Calculated values of outward shift of the neighbours, maximum shift of a host atom and density of states near the Fermi level for 16 point defects in crystals that contain ruthenium follow. All runs used PBEsol in the unnamed plane-wave code.

```
crystal,crystal structure,defect,mean outward shift of neighbours (Å),max. shift of a host atom (Å),DOS within 0.4 eV of the Fermi level (states/eV per atom)
V15Ru,Pm-3m,"V vacancy (site 2 of 4), cell of 31 atoms",-0.09,0.092,1.373
RuB2,Pmmn,"B-on-Ru antisite, cell of 24 atoms",-0.08,0.129,0.239
ZnPdRuPb,P4mm,"Zn-on-Pb antisite, cell of 32 atoms",-0.06,0.120,0.501
ZrRuAs,P-62m,"Ru-on-Zr antisite, cell of 27 atoms",-0.04,0.222,0.567
CoNi2RuGe4,Pm,"Co vacancy (site 1 of 2), cell of 31 atoms",-0.02,0.223,0.377
RuW,WC type,"Ru-on-W antisite, cell of 36 atoms",-0.02,0.025,0.839
Ni3RuSi8,Pm-3m,"Ni vacancy, cell of 23 atoms",-0.02,0.292,0.251
NiRuSi,Pm,"Si-on-Ru antisite (site 1 of 4), cell of 24 atoms",-0.01,0.347,0.602
NiRu,R-3m,"Ni vacancy, cell of 31 atoms",-0.01,0.022,1.394
Nb3Ru,P4/mmm,"Nb vacancy (next to 4 Nb and 4 Ru), cell of 31 atoms",-0.01,0.056,0.753
YAlRu3Si,P-6m2,"Ru-on-Al antisite, cell of 36 atoms",-0.01,0.043,0.934
RhRu11,Amm2,"Ru vacancy (site 7 of 8), cell of 35 atoms",0.00,0.034,0.875
Ta6NbCu2Ru5,Pm,"Cu-on-Ru antisite (site 5 of 5), cell of 28 atoms",0.00,0.057,0.677
LaRu2As2,I4/mmm,"La vacancy, cell of 24 atoms",0.01,0.060,0.466
ThRu3B2,P6/mmm,"Ru-on-B antisite, cell of 36 atoms",0.17,0.494,0.642
RuWO4,P-42_1m,"W vacancy, cell of 23 atoms",0.21,0.322,0.336
```

The outward shift of the neighbours is largest for the W vacancy in RuWO4 (0.21 Å) and smallest for the V vacancy in V15Ru (−0.09 Å). The density of states near the Fermi level does not follow the outward shift of the neighbours in any clear way here.